**Distance to the site's neighbours and change in volume per atom of indium-doped crystals**

Calculated distance to the site's neighbours and change in volume per atom for 8 indium-doped crystals (PBE, GPAW).

```
crystal,crystal structure,defect,mean distance to neighbours (Å),change in volume (%)
ZnCd3Te2Se2,P3m1,"In-doped, cell of 32 atoms",2.8522,0.89
TiSi5C6,P3m1,"In-doped, cell of 48 atoms",2.1717,0.95
CdSe,wurtzite,"In-doped, cell of 36 atoms",2.7122,1.05
Si5Ge,P3m1,"In-doped, cell of 36 atoms",2.5468,1.21
Si3Ge2,R-3m,"In-doped, cell of 30 atoms",2.5743,1.43
SiGe3,P-3m1,"In-doped, cell of 32 atoms",2.5853,1.87
AlGa,R-3m,"In-doped, cell of 32 atoms",3.0056,2.02
Zn6TeS5,Cm,"In-doped, cell of 24 atoms",2.6606,3.71
```

In-doped Zn6TeS5 has the largest change in volume per atom, at 3.71 %. In-doped ZnCd3Te2Se2 has the smallest, at 0.89 %. No clear trend links the change in volume per atom to the distance to the site's neighbours here.